## Data for crystals that contain aluminium: shear modulus, elastic constant C12 and transverse speed of sound

The 11 crystals that contain aluminium below are listed with their shear modulus, elastic constant C12 and transverse speed of sound, computed by MACE-MPA-0 in MACE 0.3.16.

```
crystal                shear modulus (GPa)  C12 (GPa)  transverse speed of sound (km/s)
Al4Ga3Tl (R-3m)                       9.23      39.98                             1.277
AlInBiAs (P3m1)                      10.84      31.33                             1.375
AlCu2Ag2 (R3m)                       31.41      76.31                             1.973
AlCuAg2 (P4/mmm)                     33.67      88.01                             2.031
ZnAlCo (half-Heusler)                23.84      90.47                             2.069
AlCoBi2O6 (P4/mmm)                   84.72      65.57                             3.077
ZrAlWC (P6_3mc)                      83.84     103.03                             3.094
ScAl2InS6 (R3)                       34.11      69.18                             3.152
Lu2ScAlO6 (P-6m2)                    75.39     128.16                             3.286
Al2Ga3InN6 (P3m1)                    90.78      98.32                             4.125
LaYAl2O6 (P4/mmm)                   123.28     126.87                             4.583
```

A higher elastic constant C12 mostly goes with a higher transverse speed of sound in these crystals. An exception is ZnAlCo: its elastic constant C12 is higher than that of ScAl2InS6 (90.47 GPa against 69.18 GPa), yet its transverse speed of sound is lower (2.069 km/s against 3.152 km/s).

A further exception is AlCu2Ag2. Its elastic constant C12 of 76.31 GPa is higher than the 65.57 GPa of AlCoBi2O6, yet its transverse speed of sound of 1.973 km/s is lower than the 3.077 km/s of AlCoBi2O6. Extremes of elastic constant C12: maximum 128.16 GPa (Lu2ScAlO6), minimum 31.33 GPa (AlInBiAs).